The table lists the minimum direct gap, mean nearest-neighbour distance and surface energy of 8 films that contain oxygen, calculated with PBEsol in VASP 6.6.1.

```
crystal           crystal structure    film  minimum direct gap (eV)  mean nearest-neighbour distance (Å)  surface energy (J/m²)
Li2TiO3(010)                   C2/c   8.6 Å                      2.2                                 1.90                   2.09
Al2O3(0001)                  P3_121   5.5 Å                      3.6                                 1.70                   1.49
BeO(10-10)                 wurtzite   4.7 Å                      5.5                                 1.51                   1.19
HfTiO4(010)                      Pc   4.7 Å                      3.8                                 1.85                   1.02
MgZn2CdO4(010)                   Cm   6.7 Å                      1.4                                 1.94                   0.99
Cu2O(111)                     Pn-3m   7.4 Å                      0.6                                 1.83                   0.94
Mg2CdO3(100)                   C2/m  13.2 Å                      2.0                                 2.12                   0.69
InAgGe2O6(11-20)                R-3   7.8 Å                      1.0                                 1.87                   0.55
```

Of all entries, BeO(10-10) has the largest minimum direct gap (5.5 eV) and Cu2O(111) the smallest (0.6 eV). A higher surface energy tends to go with a larger minimum direct gap. One exception is Li2TiO3(010). Its surface energy is higher than that of BeO(10-10), 2.09 J/m² against 1.19 J/m², but its minimum direct gap is smaller, 2.2 eV against 5.5 eV.